For 11 crystals that contain aluminium, the formation energy and volume per atom below were calculated with SevenNet-l3i5 in SevenNet. The mean atomic mass is not a calculated result but follows from the formula.

```
crystal	structure	formation energy (eV/atom)	mean atomic mass (u)	volume per atom (Å³)
Al3GaSb4	P-43m	-0.16	79.7	30.1
Al2GaSb2As	Cm	-0.23	73.7	28.0
AlNi2Se2	I4/mmm	-0.09	60.5	17.0
AlGaFe2Co4	P4/nmm	-0.34	55.5	11.7
AlGaInP3	C222_1	-0.42	50.7	22.7
Al6As5P	P31m	-0.52	47.3	23.0
GaAlP2	Pmm2	-0.53	39.7	20.8
Al2SnO5	P-1	-2.39	31.6	10.9
NbAlO4	Cmc2_1	-2.55	30.6	12.5
YAlBN3	P3m1	-0.69	28.1	11.6
Sr2Ca2Al6O13	Fmm2	-3.03	27.2	15.9
```

The volume per atom is largest for Al3GaSb4 (30.1 Å³) and smallest for Al2SnO5 (10.9 Å³). Crystals with a higher mean atomic mass mostly have a larger volume per atom. Compare AlNi2Se2 and Al6As5P: the mean atomic mass is 60.5 u against 47.3 u, the volume per atom 17.0 Å³ against 23.0 Å³, so AlNi2Se2 combines a higher mean atomic mass with a volume per atom that is smaller.